## Results for crystals that contain phosphorus: shear modulus and mean nearest-neighbour distance

The table lists 9 crystals that contain phosphorus with their shear modulus and mean nearest-neighbour distance. We calculated these values with PET-OMat-S, using UPET. The mean atomic mass follows from the composition. It is not an output of the calculations.

| crystal | mean atomic mass (u) | shear modulus (GPa) | mean nearest-neighbour distance (Å) |
|---|---|---|---|
| In6SbAs4P (Cm) | 95.11 | 24.9 | 2.66 |
| Pd2Sb2PBr (P2_1) | 94.54 | 24.1 | 2.57 |
| InAuP2 (P-4m2) | 93.43 | 19.1 | 2.46 |
| Ni2PI (P-6m2) | 68.81 | 15.7 | 2.46 |
| AlGa3Sb2P2 (I2_12_12_1) | 67.70 | 35.5 | 2.49 |
| Ga2AsP (R3m) | 61.34 | 42.7 | 2.41 |
| Al2GaAs2P (Cm) | 50.75 | 41.7 | 2.42 |
| InBP2 (P3m1) | 46.89 | 43.7 | 2.13 |
| Al8SbAs2P5 (R3m) | 40.15 | 40.4 | 2.41 |

Crystals with a higher shear modulus tend to have a lower mean atomic mass. The trend is not strict. An exception appears for In6SbAs4P and Ni2PI. Their shear moduli are 24.9 GPa and 15.7 GPa, so the shear modulus of In6SbAs4P is higher. Their mean atomic masses are 95.11 u and 68.81 u, so the mean atomic mass of In6SbAs4P is higher.

Ga2AsP and Al8SbAs2P5 form one more exception. The higher shear modulus belongs to Ga2AsP (42.7 GPa, compared with 40.4 GPa for Al8SbAs2P5). The mean atomic mass of Ga2AsP, at 61.34 u, is higher than the 40.15 u found for Al8SbAs2P5. The 3 crystals that contain gallium have a mean shear modulus of 40.0 GPa. The remaining crystals average 28.0 GPa.